The table listed the longitudinal speed of sound, minimum optical phonon frequency, density and Debye temperature of 14 crystals of four elements, calculated with PET-OMat-S in UPET.

```
crystal      structure  longitudinal speed of sound (km/s)  min. optical phonon at Γ (cm⁻¹)  density (g/cm³)  elastic Debye temperature (K)
SrCaAsI           Pmm2                                2.82                             35.2             3.01                         100.71
MgZnCd2Se4          Cm                                3.84                             40.5             4.75                         214.61
In4SbAs2P         Amm2                                3.86                             31.0             5.18                         226.51
Al2In2BiP3        Amm2                                4.54                             37.1             4.62                         282.13
FeCoNiPt          P2/m                                5.05                             91.3            12.27                         387.53
Co2Pt2Si3Ge         Pm                                5.21                             84.9             9.97                         378.83
LaFe2BiO6           R3                                5.29                             91.7             7.26                         416.74
HfTiSiGe            Pm                                5.42                            105.2             8.11                         395.63
AlGa2As2N           Cm                                5.51                             83.4             4.85                         398.92
Si3Ge2SnC2        Cmm2                                5.65                             62.1             4.62                         387.98
Ni2PdRuSi8      P4/mmm                                5.97                            111.4             5.28                         332.15
Cr4GaInC2        P-6m2                                6.01                             76.0             7.21                         511.88
V4Ni4Si3Sn       P-43m                                6.40                            129.9             6.14                         472.54
Sc3Al3In2N8         Pm                                7.19                             94.8             4.36                         526.71
```

The table showed a tendency for crystals of higher longitudinal speed of sound to have a higher Debye temperature. The tendency did not hold for Ni2PdRuSi8 and LaFe2BiO6. With a higher longitudinal speed of sound (5.97 km/s against 5.29 km/s), Ni2PdRuSi8 nevertheless had the lower Debye temperature of the two (332.15 K against 416.74 K). No crystal in the table exceeded Sc3Al3In2N8 in Debye temperature, which came to 526.71 K, and none fell below SrCaAsI, at 100.71 K. For the 3 crystals that contain arsenic, the mean Debye temperature came to 242.05 K. The remaining crystals averaged 391.52 K.